Data set of crystals that contain carbon with transverse speed of sound and bulk modulus

With PET-OMAD-S in UPET, the transverse speed of sound and bulk modulus were calculated for 10 crystals that contain carbon. The table collects the results. Mean atomic masses are derived from the formulas and do not come from the calculations.

```
crystal          transverse speed of sound (km/s)  bulk modulus (GPa)  mean atomic mass (u)
WMoC (I-4m2)                                 3.22                 286                  97.3
Hf6NbC4N3 (R3m)                              3.57                 247                  89.6
Hf2TiCN2 (Imm2)                              3.86                 239                  74.1
SnC (wurtzite)                               3.36                 125                  65.4
HfSiC2 (P3m1)                                2.71                 169                  57.6
Si4GePb2C5 (Cm)                              2.36                  61                  55.0
Si2SnC (Cm)                                  3.13                  94                  46.7
Zr2VCN2 (P3m1)                               4.61                 249                  45.6
MgNi3C (Pm-3m)                               3.36                 184                  42.5
ZnCdC2O6 (R-3)                               3.00                 114                  29.8
```

On the whole, transverse speed of sound follows bulk modulus: where the bulk modulus is higher, the transverse speed of sound tends to be higher. Against this tendency, WMoC has a higher bulk modulus than Hf2TiCN2 (286 GPa against 239 GPa) but a lower transverse speed of sound (3.22 km/s against 3.86 km/s).

The 3 crystals that contain silicon have a mean bulk modulus of 108 GPa. For the others, the mean is 206 GPa. Similar bulk modulus (247 GPa for Hf6NbC4N3, 249 GPa for Zr2VCN2) goes here with a clearly different transverse speed of sound (3.57 km/s and 4.61 km/s). The highest bulk modulus in the table belongs to WMoC, at 286 GPa, and the lowest to Si4GePb2C5, at 61 GPa.